Below, the density and mean nearest-neighbour distance of 10 crystals of space group P-3m1 are shown. These values were obtained from r2SCAN+SOC calculations in the unnamed code. The column of mean atomic mass comes from the formula, not from the calculations.

<table>
<tr><th>crystal</th><th>density (g/cm³)</th><th>mean atomic mass (u)</th><th>mean nearest-neighbour distance (Å)</th></tr>
<tr><td>Al3Cu2</td><td>4.8</td><td>41.6</td><td>2.456</td></tr>
<tr><td>MgCdTe2</td><td>5.9</td><td>98.0</td><td>3.009</td></tr>
<tr><td>ZrNbC2</td><td>7.1</td><td>52.0</td><td>2.286</td></tr>
<tr><td>Ga3Cu2</td><td>7.5</td><td>67.3</td><td>2.465</td></tr>
<tr><td>Nb3C2</td><td>7.7</td><td>60.5</td><td>2.174</td></tr>
<tr><td>CdPb2Te2Se</td><td>7.8</td><td>143.5</td><td>3.070</td></tr>
<tr><td>In3Cu2</td><td>8.1</td><td>94.3</td><td>2.715</td></tr>
<tr><td>TiMo3N4</td><td>8.2</td><td>49.0</td><td>2.153</td></tr>
<tr><td>In3Rh2</td><td>9.5</td><td>110.1</td><td>2.723</td></tr>
<tr><td>ZrTa2C3</td><td>11.6</td><td>81.5</td><td>2.251</td></tr>
</table>

At the top of the range in mean nearest-neighbour distance stands CdPb2Te2Se, with 3.070 Å. At the bottom stands TiMo3N4, with 2.153 Å. The mean nearest-neighbour distance and the mean atomic mass tend to rise together. A larger mean nearest-neighbour distance is mostly found with a higher mean atomic mass. Against this tendency, the mean atomic mass of Al3Cu2 (41.6 u) is lower than that of Nb3C2 (60.5 u), although Al3Cu2 has a larger mean nearest-neighbour distance (2.456 Å against 2.174 Å). A steady rise in mean nearest-neighbour distance is seen down the group: Al3Cu2 2.456 Å, Ga3Cu2 2.465 Å, In3Cu2 2.715 Å. Only one element is changed.